Calculated band gaps are tabulated for 11 crystals that contain oxygen. Calculations were done with LDA in FLEUR. Relaxation of the structures was done earlier, with r2SCAN+D3(BJ), a different method. The mean atomic mass is given by the chemical formula alone and was not calculated.

| crystal | structure | mean atomic mass (u) | band gap (eV) |
|---|---|---|---|
| PbO | P4/nmm | 112 | 1.209 |
| WO2 | R3m | 72 | 0.990 |
| TaO2 | CdI2 type | 71 | 0.000 |
| ZnSnO2 | P4/nmm | 54 | 1.273 |
| SnO2 | P6_3mc | 50 | 1.683 |
| MoO2 | R3m | 43 | 0.574 |
| CuO2 | Cmcm | 32 | 0.000 |
| NiO2 | CdI2 type | 30 | 0.743 |
| NiO2 | P6_3mc | 30 | 0.763 |
| TiO2 | R3m | 27 | 0.494 |
| SiO2 | CdI2 type | 20 | 6.333 |

Knowing the mean atomic mass of a crystal here says little about its band gap. Band gaps from LDA are usually underestimated relative to measurement.